Crystals that contain nitrogen, calculated Debye temperature and minimum optical phonon frequency

Calculated values of Debye temperature and minimum optical phonon frequency for 10 crystals that contain nitrogen follow. Method: SevenNet-0. Program: SevenNet.

| crystal | structure | elastic Debye temperature (K) | min. optical phonon at Γ (cm⁻¹) |
|---|---|---|---|
| YSc2N3 | Immm | 663.5 | 178.3 |
| TiTaCN | P-6m2 | 476.2 | 54.2 |
| ZrHfN2 | P-6m2 | 465.7 | 134.6 |
| Sc3Al2InN6 | P3m1 | 515.8 | 63.3 |
| CrMoN2 | Pmm2 | 556.4 | 127.4 |
| Zr2NbCN2 | P-3m1 | 544.7 | 104.6 |
| Ga6P5N | C222 | 332.2 | 83.2 |
| WMo7N8 | Cm | 577.2 | 67.8 |
| Sc3TiN4 | Pm-3m | 705.0 | −109.2 |
| AlC2N | P222_1 | 896.7 | 224.4 |

The Debye temperature shows no clear dependence on the minimum optical phonon frequency in these data. Of these crystals, AlC2N has the highest minimum optical phonon frequency, at 224.4 cm⁻¹, and Sc3TiN4 the lowest minimum optical phonon frequency, at −109.2 cm⁻¹.

In the phonon frequency table, a negative value stands for an imaginary frequency, which indicates that the structure is unstable in this form.